**Table of band gap and formation energy for crystals that contain sodium**

The band gap and formation energy given here for 19 crystals that contain sodium came from PBE calculations run in Quantum ESPRESSO. Unlike the other columns, the mean atomic mass came directly from the formula of each crystal.

| crystal | structure | band gap (eV) | mean atomic mass (u) | formation energy (eV/atom) |
|---|---|---|---|---|
| NaRu2BiO6 | Cmm2 | 0.00 | 53 | -1.035 |
| NaLiTaNbS6 | R3 | 0.94 | 50 | -0.937 |
| NaGaSi2O6 | C2/c | 4.18 | 24 | -2.432 |
| NaSr2ClO6 | Fm-3m | 0.99 | 33 | -1.234 |
| NaLi2F3 | I4/mmm | 7.36 | 16 | -2.845 |
| K2NaScF6 | P4/mmm | 5.01 | 26 | -3.255 |
| Na3LiBr4 | P-43m | 4.25 | 49 | -1.601 |
| Na2ClF | P4/mmm | 5.13 | 25 | -2.155 |
| Cs3Na2Cl5 | P4/mmm | 4.35 | 62 | -1.799 |
| NaSc2CuO4 | C2/m | 2.73 | 30 | -2.520 |
| NaLiAg2O2 | C2/c | 1.08 | 46 | -0.845 |
| K2NaNb3Se9 | P3m1 | 0.17 | 73 | -0.749 |
| Na4Tl3Au | P-4m2 | 0.00 | 113 | -0.171 |
| NaYMn2O6 | P-6m2 | 0.00 | 32 | -1.959 |
| NaLaAsI | P4/mmm | 0.24 | 91 | -1.266 |
| NaLiSc4Au2O8 | P-1 | 2.57 | 46 | -2.520 |
| NaCuAs | P6_3/mmc | 0.00 | 54 | -0.204 |
| Na2Li2B2O5 | P1 | 4.09 | 15 | -2.171 |
| K4NaAgCl6 | Cmmm | 2.78 | 42 | -1.680 |

In most pairs of crystals, the one with the higher formation energy had the smaller band gap. An example that did not follow was NaLiAg2O2 against NaYMn2O6. The formation energy was -0.845 eV/atom for NaLiAg2O2 and -1.959 eV/atom for NaYMn2O6, yet the band gap of NaLiAg2O2 (1.08 eV) was larger than that of NaYMn2O6 (0.00 eV). The 3 crystals that contain fluorine averaged 5.83 eV in band gap, while all other crystals averaged 1.77 eV.